The table below lists the band gap and maximum zone-centre phonon frequency without LO shift of 7 crystals that contain oxygen, as calculated with PBE in GPAW 26.7.0.

| crystal | band gap (eV) | max. phonon at Γ, no LO shift (cm⁻¹) |
|---|---|---|
| CdO (rock salt) | 0.00 | 229 |
| Tl2O3 (R-3c) | 0.00 | 486 |
| NaAgO (half-Heusler) | 0.00 | 223 |
| NbAlO4 (P-4m2) | 2.22 | 696 |
| NaLaSeO (R3m) | 2.08 | 296 |
| Mg2TiSnO6 (P4mm) | 2.53 | 821 |
| NbBiO4 (Cmmm) | 1.42 | 704 |

As the maximum zone-centre phonon frequency without LO shift increases, the band gap mostly increases too. Compare Tl2O3 with NaLaSeO. The maximum zone-centre phonon frequency without LO shift is higher for Tl2O3 (486 cm⁻¹, against 296 cm⁻¹), while the band gap of Tl2O3 is smaller (0.00 eV, against 2.08 eV).